Mean nearest-neighbour distance and minimum direct gap of films with (10-10) faces

The table lists the mean nearest-neighbour distance and minimum direct gap of 11 films with (10-10) faces, calculated with PBE+D3(BJ) in CP2K 2026.2.

| crystal | crystal structure | film | mean nearest-neighbour distance (Å) | minimum direct gap (eV) |
|---|---|---|---|---|
| AlGa2In3As3P3(10-10) | P31m | 12.3 Å | 2.45 | 1.07 |
| Al4As3P(10-10) | – | 14 Å, P at the surface | 2.40 | 1.80 |
| Al2GaB3P3N3(10-10) | P31m | 9.6 Å | 1.72 | 1.65 |
| SnO2(10-10) | P3_121 | 7.6 Å | 2.00 | 1.13 |
| AlAs(10-10) | – | 14 Å, As at the surface | 2.43 | 1.71 |
| ZnO(10-10) | wurtzite | 5.6 Å | 1.90 | 1.35 |
| CdS(10-10) | wurtzite | 10.7 Å | 2.50 | 1.48 |
| Al4As3N(10-10) | – | 14 Å, N at the surface | 2.25 | 0.97 |
| CdSe(10-10) | wurtzite | 7.5 Å | 2.61 | 1.40 |
| Al4SbAs3(10-10) | – | 14 Å, Sb at the surface | 2.47 | 0.85 |
| LiCl(10-10) | wurtzite | 13.6 Å | 2.31 | 5.84 |

The calculated minimum direct gap was largest for LiCl(10-10) (5.84 eV) and smallest for Al4SbAs3(10-10) (0.85 eV). The minimum direct gap showed no clear dependence on mean nearest-neighbour distance across the table.